# Calculated lattice parameter c, volume per atom and density of crystals of space group I4/mcm that contain oxygen

Listed here are lattice parameter c, volume per atom and density for 10 crystals of space group I4/mcm that contain oxygen. The values were obtained from calculations with PET-OMAD-S in UPET.

```
crystal   c (Å)  volume per atom (Å³)  density (g/cm³)
PbTiO3   7.8490                  12.0             8.36
BaPbO3   8.7463                  15.8             8.27
SrHfO3   8.2507                  13.4             7.77
SrSnO3   8.2358                  13.2             6.40
BaZrO3   8.3781                  14.6             6.28
SrZrO3   8.3203                  13.7             5.51
TiZnO3   7.3412                  10.3             5.19
SrTiO3   7.8067                  11.7             5.19
ScAlO3   7.1559                   9.3             4.26
CaTiO3   7.7537                  11.0             4.09
```

When sorted by volume per atom, the crystals stand in exactly the same order as when sorted by lattice parameter c, without exception. BaPbO3 shows the largest lattice parameter c of the table and ScAlO3 the smallest.